# Films that contain hafnium: calculated mean nearest-neighbour distance, density of states near the Fermi level and band gap

Using LDA in SIESTA, we calculate the mean nearest-neighbour distance, density of states near the Fermi level and band gap for each of 9 films that contain hafnium. The table shows the values.

```
crystal,crystal structure,film,mean nearest-neighbour distance (Å),DOS within 0.2 eV of the Fermi level (states/eV per atom),band gap (eV)
Hf4ZnSn(010),C2/m,3.6 Å,2.7942,1.19,0.0
HfTiZn(001),–,"11 Å, Hf at the surface",2.7207,0.94,0.0
Hf3Pd3Si2Pb(001),–,"11 Å, Pb at the surface",2.5493,0.53,0.0
HfTaC2(110),P4/mmm,9.0 Å,2.1733,0.21,0.0
HfNi2Pt2W(100),–,"8 Å, Pt at the surface",2.5323,0.89,0.0
HfN(10-10),NiAs type,8.1 Å,2.1830,0.33,0.0
Hf4CN(010),Cmmm,7.6 Å,2.1934,0.81,0.0
HfNi4W(100),–,"8 Å, Ni at the surface",2.4739,0.91,0.0
Hf3TaPd3Si2(001),–,"11 Å, Ta at the surface",2.5457,0.93,0.0
```

In most cases, a higher density of states near the Fermi level goes with a larger mean nearest-neighbour distance. HfNi4W(100) and Hf3Pd3Si2Pb(001) go against this tendency. The density of states near the Fermi level of HfNi4W(100) is higher (0.91 states/eV per atom against 0.53 states/eV per atom), yet its mean nearest-neighbour distance is smaller (2.4739 Å against 2.5493 Å). The mean nearest-neighbour distance is largest for Hf4ZnSn(010), at 2.7942 Å, and smallest for HfTaC2(110), at 2.1733 Å.